## Table of change in volume per atom and substitution energy for point defects in crystals that contain vanadium

Each row of the table is one of 13 point defects in crystals that contain vanadium. The columns give change in volume per atom and substitution energy, calculated with PET-OMat-S and the program UPET.

```
crystal   crystal structure                      defect  change in volume (%)  substitution energy (eV)
VCoSi          half-Heusler  Sn-doped, cell of 24 atoms                 2.740                       1.7
Ti2VCN2               P-3m1  Nb-doped, cell of 24 atoms                 2.374                       0.2
TiVCN                   R3m  Hf-doped, cell of 28 atoms                 1.873                       0.1
VFeN2                 P-4m2   W-doped, cell of 32 atoms                 1.063                       1.6
TiVSi4               P2_1/m   W-doped, cell of 24 atoms                 0.901                       0.9
Ta2VB6                 R-3m  Mo-doped, cell of 36 atoms                 0.804                       1.3
TiVSiGe                Pmm2  Ag-doped, cell of 32 atoms                 0.629                       1.9
V3Sb3N8                  R3   C-doped, cell of 28 atoms                 0.155                       2.7
ScVSi2S2               P4mm  Cr-doped, cell of 24 atoms                 0.063                       1.2
Mg2VBr6               P-31m  Mn-doped, cell of 27 atoms                -0.100                       2.0
TaV4Cr                F-43m  Mo-doped, cell of 24 atoms                -0.661                       0.4
TaNbVN3                  R3  Mo-doped, cell of 24 atoms                -0.700                       1.4
VRh                  P4/mmm  Co-doped, cell of 32 atoms                -0.816                       0.6
```

Look at the column for the change in volume per atom. Its largest entry, 2.740 %, is that of Sn-doped VCoSi. Its smallest entry, -0.816 %, is that of Co-doped VRh. Does the substitution energy follow the change in volume per atom? For these crystals, no clear pattern emerges. Split the table into two groups. The 4 crystals that contain titanium have a mean change in volume per atom of 1.444 %. The others have a mean of 0.283 %.

Every defect in this exercise is neutral. The defect energies are taken relative to the pure elements.